We calculated the densities of states near the Fermi level of 13 crystals that contain indium with PBEsol+D3(BJ), using GPAW. The values are collected below. Structures come from an earlier relaxation with PBE. Unlike the other columns, the mean atomic mass needs no calculation and follows from the formula.

```
crystal     structure  DOS within 0.2 eV of the Fermi level (states/eV per atom)  mean atomic mass (u)
In2Au3Bi         C2/m                                                       0.40                171.59
InAgBi2          Immm                                                       0.49                160.16
Ga2InBi3        I-4m2                                                       0.13                146.87
InCuAgSn           Pm                                                       0.37                101.24
In2TeS           R-3m                                                       0.52                 97.32
Ga2InSb2As       P3m1                                                       0.08                 95.45
GaInSbAs         P3m1                                                       0.12                 95.31
InAuP2          P-4m2                                                       0.22                 93.43
InSbTe2O2        Cmmm                                                       0.31                 87.30
AlInSbAs          R3m                                                       0.47                 84.62
AlInSbP           R3m                                                       0.42                 73.63
Ga3InSbP3        Pmm2                                                       0.02                 67.33
NaInCuS3         Imm2                                                       0.43                 49.59
```

The highest density of states near the Fermi level in the table belongs to In2TeS (0.52 states/eV per atom), the lowest to Ga3InSbP3 (0.02 states/eV per atom). In this set, the mean atomic mass does not follow the density of states near the Fermi level in any clear way.